The table below lists the mean nearest-neighbour distance and surface energy of 16 films that contain copper, all calculated with PET-MAD-S 1.6 in UPET.

```
crystal          crystal structure    film  mean nearest-neighbour distance (Å)  surface energy (J/m²)
InCuSe2(11-20)                P3m1   8.1 Å                               2.4459                   0.33
LaCuSb2(100)                P4/nmm   4.3 Å                               2.7689                   0.72
MgCuBi(110)           half-Heusler  11.2 Å                               2.6826                   0.72
Cu2As(001)                  P4/nmm  11.9 Å                               2.5045                   0.75
CuAu3Sn4(100)                 C2/m  16.1 Å                               2.6855                   0.91
ZnCu2Hg(110)                  Pmmm   8.6 Å                               2.5912                   0.94
CuAu6(11-20)                  R-3m   7.3 Å                               2.7154                   1.16
Al5Cu(100)                    Cmmm   5.9 Å                               2.6929                   1.19
ZnAl4Cu(100)                  I422  12.4 Å                               2.5033                   1.20
LaAl3Cu(100)                  I4mm   8.5 Å                               2.5987                   1.32
Cu3Au(111)              Cu3Au type   8.6 Å                               2.5829                   1.34
LiCu3(100)                  I4/mmm   9.1 Å                               2.4655                   1.35
ZnCu2(100)                    C2/m   7.9 Å                               2.4695                   1.61
Al6Cu2Ru(10-10)              P-3m1  14.1 Å                               2.4604                   1.65
Al4CuIr(100)                  I422   9.0 Å                               2.4745                   1.80
HfCu(110)                CsCl type  11.3 Å                               2.7096                   1.87
```

The surface energy is highest for HfCu(110) (1.87 J/m²) and lowest for InCuSe2(11-20) (0.33 J/m²). Knowing the mean nearest-neighbour distance of a crystal in this table tells us little about its surface energy.